Computed change in volume per atom and distance to the site's neighbours across point defects in crystals that contain magnesium

The table below lists the change in volume per atom and distance to the site's neighbours of 10 point defects in crystals that contain magnesium, all calculated with r2SCAN in the unnamed code.

| crystal | crystal structure | defect | change in volume (%) | mean distance to neighbours (Å) |
|---|---|---|---|---|
| Mg2ZnO3 | P-3m1 | In-doped, cell of 48 atoms | 2.9 | 2.1877 |
| MgO2 | Pa-3 | Ca-doped, cell of 48 atoms | 2.3 | 2.2795 |
| MgZnO2 | P-4m2 | 25% Ga | 1.8 | 1.9113 |
| MgSnAsP | I2_12_12_1 | In-doped, cell of 40 atoms | 1.1 | 2.6227 |
| MgZn5O6 | Cm | 20% Fe | 1.0 | 1.9821 |
| Mg2Pt | I4/mcm | Tl-doped, cell of 24 atoms | 0.8 | 2.8621 |
| MgO | rock salt | Rh-doped, cell of 54 atoms | 0.8 | 2.1853 |
| MgZnSe2 | P3m1 | 25% Ga | 0.7 | 2.5759 |
| MgSiN2 | Pna2_1 | Mn-doped, cell of 32 atoms | 0.3 | 2.1149 |
| Mg2Zn3S5 | R3m | N-doped, cell of 30 atoms | -3.5 | 2.0061 |

The change in volume per atom and the distance to the site's neighbours show no obvious trend against each other in this set. Crystals that contain oxygen (5 of them) have a mean distance to the site's neighbours of 2.1092 Å, compared with 2.4363 Å for the others. The distance to the site's neighbours ranges from 1.9113 Å for MgZnO2 with 25% Ga up to 2.8621 Å for Tl-doped Mg2Pt.